We start from a table of 9 crystals that contain tungsten. The columns give the density and volume per atom, which were obtained from LDA calculations run in VASP 6.6.1. The mean atomic mass needs no calculation of the electronic structure. The formula is enough to give it.

| crystal | structure | mean atomic mass (u) | density (g/cm³) | volume per atom (Å³) |
|---|---|---|---|---|
| WB2 | I4/mmm | 68.5 | 12.4 | 9.17 |
| WBi | CsCl type | 196.4 | 16.9 | 19.29 |
| W2B5 | R-3m | 60.2 | 12.3 | 8.15 |
| WC | Cmmm | 97.9 | 14.5 | 11.19 |
| TaW | Cmmm | 182.4 | 18.7 | 16.22 |
| WP | Pnma | 107.4 | 12.6 | 14.12 |
| WGe | rock salt | 128.2 | 13.1 | 16.30 |
| WC | WC type | 97.9 | 16.0 | 10.19 |
| WB2 | P6/mmm | 68.5 | 13.3 | 8.55 |

Now compare mean atomic mass with volume per atom. On the whole, the crystals with a higher mean atomic mass are also the ones whose volume per atom is larger. An exception appears with TaW and WGe. Although TaW has the higher mean atomic mass (182.4 u against 128.2 u), its volume per atom of 16.22 Å³ is smaller than the 16.30 Å³ of WGe. Among the crystals, 3 contain boron. Their volume per atom averages 8.62 Å³, and that of the other crystals averages 14.55 Å³. The largest volume per atom in the table belongs to WBi (19.29 Å³). The smallest belongs to W2B5 (8.15 Å³).